Calculated shear modulus and bulk modulus: crystals that contain mercury

Calculated shear modulus and bulk modulus of 14 crystals that contain mercury are given below. Method: PET-OMat-S+D3(BJ). Program: UPET 0.3.1. Mean atomic mass is fixed by the formula and is not a calculated quantity.

\begin{tabular}{lrrrr}
\hline
crystal & structure & mean atomic mass (u) & shear modulus (GPa) & bulk modulus (GPa) \\
\hline
Zn3HgSe4 & Pm & 89.08 & 21.8 & 57.9 \\
Mg2Hg2Se3S & Fmm2 & 89.85 & 13.8 & 50.5 \\
Hg4TeSe3 & P-43m & 145.86 & 13.6 & 43.3 \\
Mg3Zn2CdHg2Te8 & C2 & 108.63 & 14.2 & 40.2 \\
Zn2BeHgTe4 & I-42m & 106.35 & 21.9 & 49.4 \\
MgHgTe2 & R3m & 120.02 & 11.3 & 37.6 \\
CdHg2S3 & Cmc2\_1 & 101.63 & 15.1 & 56.5 \\
Cd4HgTe3Se2 & Imm2 & 119.10 & 12.3 & 42.6 \\
Mg2Cd2HgSe5 & C2 & 86.89 & 14.3 & 48.9 \\
ZnCd8Hg3Se10S2 & P1 & 100.84 & 14.5 & 51.0 \\
CdCu4HgSi2Se8 & Pm & 78.45 & 22.1 & 67.2 \\
Cd4HgTeSe4 & Cm & 109.37 & 13.1 & 46.9 \\
HgPbTe2 & R3m & 165.75 & 7.2 & 19.8 \\
ZnHgI4 & P-4m2 & 128.93 & 6.9 & 14.6 \\
\hline
\end{tabular}

Bulk modulus: maximum 67.2 GPa (CdCu4HgSi2Se8), minimum 14.6 GPa (ZnHgI4). In most cases, the higher the bulk modulus, the higher the shear modulus.

The tendency does not hold for Cd4HgTeSe4 and Mg3Zn2CdHg2Te8. Although the bulk modulus of Cd4HgTeSe4 (46.9 GPa) is higher than that of Mg3Zn2CdHg2Te8 (40.2 GPa), its shear modulus (13.1 GPa) is lower than that of Mg3Zn2CdHg2Te8 (14.2 GPa). Mean bulk modulus: 51.0 GPa for the 8 crystals that contain selenium, 36.4 GPa for the rest.